## Calculated formation energy and mean nearest-neighbour distance for crystals of space group P4/mmm that contain oxygen

The formation energy and mean nearest-neighbour distance given below for 15 crystals of space group P4/mmm that contain oxygen come from calculations with PBEsol in VASP. The mean atomic mass is not a result of the calculations but follows directly from the formula.

| crystal | formation energy (eV/atom) | mean nearest-neighbour distance (Å) | mean atomic mass (u) |
|---|---|---|---|
| CrSeO6 | -0.6784 | 1.795 | 28 |
| MgZnSn2O4 | -1.2513 | 2.337 | 49 |
| TaInGe2O6 | -1.5061 | 2.113 | 54 |
| BaSr2Ru3O9 | -1.8720 | 2.119 | 51 |
| La2ZnPbO6 | -2.0944 | 2.154 | 65 |
| Ba2LiGaO4 | -2.2202 | 2.080 | 52 |
| La2ZnSnO6 | -2.4548 | 2.128 | 56 |
| Ca2ZrRuO6 | -2.4917 | 2.128 | 37 |
| KHf2InO6 | -2.5848 | 2.176 | 61 |
| Sr2ZrRuO6 | -2.6325 | 2.150 | 46 |
| Ba3ZrSn2O9 | -2.7103 | 2.241 | 59 |
| TiNbO4 | -2.7385 | 2.108 | 34 |
| Ca2ScVO6 | -2.9092 | 2.042 | 27 |
| La2ScTiO6 | -3.3716 | 2.132 | 47 |
| Ba3Zr2HfO9 | -3.4563 | 2.253 | 61 |

We see no clear connection between the mean nearest-neighbour distance and the formation energy among these crystals. At one end of the range sits CrSeO6, whose formation energy is -0.6784 eV/atom, and at the other end sits Ba3Zr2HfO9, with -3.4563 eV/atom. Some of these crystals exist only on paper, and calculations like these do not show which of them can be made.